## Maximum atomic spin moment, change in volume per atom and maximum gap near the Fermi level of point defects in crystals that contain silicon

The table lists maximum atomic spin moment, change in volume per atom and maximum gap near the Fermi level for 10 point defects in crystals that contain silicon. All values were calculated at the r2SCAN level with the unnamed code.

```
crystal    crystal structure                      defect  max. spin moment of an atom (μB)  change in volume (%)  max. gap near the Fermi level (eV)
SiGe             zinc blende  Nb-doped, cell of 54 atoms                               0.7                 0.952                                0.27
Si                   diamond  Cr-doped, cell of 54 atoms                               2.6                 0.308                                0.31
Al2SiGeO7                 Cm  Fe-doped, cell of 44 atoms                               2.8                 1.245                                0.93
ZnCu2SiS4             Pmn2_1  Sb-doped, cell of 32 atoms                               0.2                 3.417                                1.11
SnSiO4                   I-4  Sb-doped, cell of 30 atoms                               0.1                 5.310                                2.63
MgSiO3                  Cmcm                    8.33% Bi                               0.2                 5.164                                2.86
ZrSiO4                    C2                    16.7% Ga                               0.4                 2.826                                3.09
CaSiO3      cubic perovskite  Bi-doped, cell of 40 atoms                               0.2                 9.103                                3.43
SrSiO3                  C2/c   B-doped, cell of 30 atoms                               0.4                −1.576                                4.04
SiO2                  P3_221                    8.33% Li                               0.7                 1.450                                4.95
```

- On the whole, the maximum atomic spin moment is smaller in crystals whose change in volume per atom is larger.
- Fe-doped Al2SiGeO7 and B-doped SrSiO3 go against this tendency. Fe-doped Al2SiGeO7 has the larger change in volume per atom (1.245 % against −1.576 %), but its maximum atomic spin moment is larger (2.8 μB against 0.4 μB).
- The largest change in volume per atom in the table belongs to Bi-doped CaSiO3, at 9.103 %. The smallest belongs to B-doped SrSiO3, at −1.576 %.